**Computed values for crystals that contain palladium: mean nearest-neighbour distance and density**

This table gives calculated values of the mean nearest-neighbour distance and density for 11 crystals that contain palladium. The calculations were carried out with PBE in Quantum ESPRESSO. The mean atomic mass needs no calculation, since it is determined by the formula of each crystal.

| crystal | structure | mean nearest-neighbour distance (Å) | density (g/cm³) | mean atomic mass (u) |
|---|---|---|---|---|
| MnPd6O8 | Fm-3m | 2.0995 | 7.54 | 54.76 |
| PdS | P4_2/m | 2.3503 | 6.49 | 69.24 |
| MnFeCo3Pd3 | P4mm | 2.5259 | 9.50 | 75.86 |
| NiPdGe2 | Pmn2_1 | 2.4296 | 8.47 | 77.59 |
| ScTaPd2Ge2 | R3m | 2.5946 | 8.64 | 97.33 |
| InFePd6 | P4/mmm | 2.7538 | 10.75 | 101.15 |
| AgPd | P4/mmm | 2.8411 | 10.80 | 107.15 |
| PdPtGe2 | Pmn2_1 | 2.5123 | 11.11 | 111.69 |
| AgPd2Bi | Heusler | 2.8926 | 11.80 | 132.42 |
| PdPt2Te3 | Cmc2_1 | 2.8032 | 10.86 | 146.56 |
| PdIr4Si | P-6m2 | 2.5506 | 17.29 | 150.56 |

The values of mean nearest-neighbour distance span the interval between MnPd6O8, at 2.0995 Å, and AgPd2Bi, at 2.8926 Å. The mean atomic mass and the mean nearest-neighbour distance tend to rise together: most crystals with a higher mean atomic mass also have a larger mean nearest-neighbour distance. The comparison of PdIr4Si with AgPd runs against this pattern. Although PdIr4Si has a higher mean atomic mass (150.56 u versus 107.15 u), its mean nearest-neighbour distance of 2.5506 Å is smaller than that of AgPd (2.8411 Å). Volumes calculated with PBE tend to be slightly larger than measured values, which makes the resulting densities slightly too low.